The table below lists the substitution energy and density of states near the Fermi level of 7 molybdenum-doped crystals, as calculated with LDA in Quantum ESPRESSO.

| crystal | crystal structure | defect | substitution energy (eV) | DOS within 0.4 eV of the Fermi level (states/eV per atom) |
|---|---|---|---|---|
| HfN | rock salt | Mo-doped, cell of 32 atoms | 2.974 | 0.3 |
| HfTi2CN2 | P-3m1 | Mo-doped, cell of 24 atoms | 2.189 | 0.3 |
| HfNbCN | R3m | Mo-doped, cell of 28 atoms | 2.686 | 0.3 |
| Ti3V2Si3 | P6_3/mcm | Mo-doped, cell of 32 atoms | 0.317 | 0.7 |
| TaC | WC type | Mo-doped, cell of 36 atoms | 0.126 | 0.7 |
| TiTaCo6 | P4/mmm | Mo-doped, cell of 32 atoms | 0.620 | 1.1 |
| Ta3Nb2 | C2/m | Mo-doped, cell of 25 atoms | −0.267 | 1.2 |

- As a rule, the crystals with the higher substitution energy are those with the lower density of states near the Fermi level.
- An exception is found in Mo-doped TiTaCo6 and Mo-doped TaC: Mo-doped TiTaCo6 has the higher substitution energy of the two (0.620 eV against 0.126 eV), yet its density of states near the Fermi level is higher than that of Mo-doped TaC (1.1 states/eV per atom against 0.7 states/eV per atom).
- The lowest substitution energy is obtained for Mo-doped Ta3Nb2, with −0.267 eV, and the highest for Mo-doped HfN, with 2.974 eV.
- A mean substitution energy of 2.616 eV is found for the 3 crystals that contain hafnium, compared with 0.199 eV for the rest.

Defect energies are for neutral defects, with atoms exchanged with the pure elements.